Listed below are 6 crystals of space group P4/mmm. Their elastic constant C44, mean nearest-neighbour distance and elastic constant C13 were calculated in VASP with r2SCAN.

| crystal | C44 (GPa) | mean nearest-neighbour distance (Å) | C13 (GPa) |
|---|---|---|---|
| GeSnSe2 | 24.08 | 2.91 | 11 |
| RbMg4As2P | 7.12 | 2.76 | 9 |
| CdHgS2 | 29.67 | 2.75 | 64 |
| Ti3Pd5 | 62.33 | 2.66 | 133 |
| LuBi2ClO4 | 25.87 | 2.38 | 33 |
| Ba2ZrTiO6 | 107.10 | 2.19 | 97 |

Crystals with a larger mean nearest-neighbour distance mostly have a lower elastic constant C44. An exception is GeSnSe2: its mean nearest-neighbour distance is larger than that of RbMg4As2P (2.91 Å against 2.76 Å), yet its elastic constant C44 is higher (24.08 GPa against 7.12 GPa). Of all entries, GeSnSe2 has the largest mean nearest-neighbour distance and Ba2ZrTiO6 the smallest mean nearest-neighbour distance, with 2.91 Å and 2.19 Å.